# Crystals of space group Immm: volume per atom and density

The following table holds calculated values. It gives the volume per atom and density for 15 crystals of space group Immm. The calculations used PBE in VASP 6.6.1. The formula of each crystal gives its mean atomic mass. No calculation is involved in that value.

| crystal | volume per atom (Å³) | mean atomic mass (u) | density (g/cm³) |
|---|---|---|---|
| NaOs2H6 | 7.63 | 45 | 9.90 |
| Li | 20.09 | 7 | 0.57 |
| Ti2RuC3 | 10.01 | 39 | 6.44 |
| HfC5 | 13.66 | 40 | 4.83 |
| YPtC2N2 | 16.51 | 56 | 5.63 |
| KAlH5 | 15.57 | 10 | 1.08 |
| CaBe2 | 23.44 | 19 | 1.37 |
| Ca2ZrN2 | 17.46 | 40 | 3.79 |
| Pt | 15.79 | 195 | 20.52 |
| Nb2PdSe5 | 22.80 | 86 | 6.25 |
| GaSb | 23.89 | 96 | 6.66 |
| CsAs3 | 30.51 | 89 | 4.87 |
| CrMo2Si6 | 13.07 | 46 | 5.82 |
| Zr3S2 | 18.58 | 68 | 6.04 |
| Li2B | 9.27 | 8 | 1.47 |

Pt has the highest density in the table, at 20.52 g/cm³. Li has the lowest, at 0.57 g/cm³. As a rule, a higher density goes with a higher mean atomic mass in this table. NaOs2H6 and CsAs3 form an exception. NaOs2H6 has the higher density of the two, with 9.90 g/cm³ against 4.87 g/cm³. Its mean atomic mass, however, is lower, with 45 u against 89 u. The lower density of CsAs3 comes from the room its atoms take up. Its volume per atom is 30.51 Å³, against 7.63 Å³ for NaOs2H6. This holds although CsAs3 has the heavier atoms. Density is the ratio of mean atomic mass to volume per atom. Volumes from PBE tend to be slightly larger than measured ones. As a result, the densities come out slightly too low.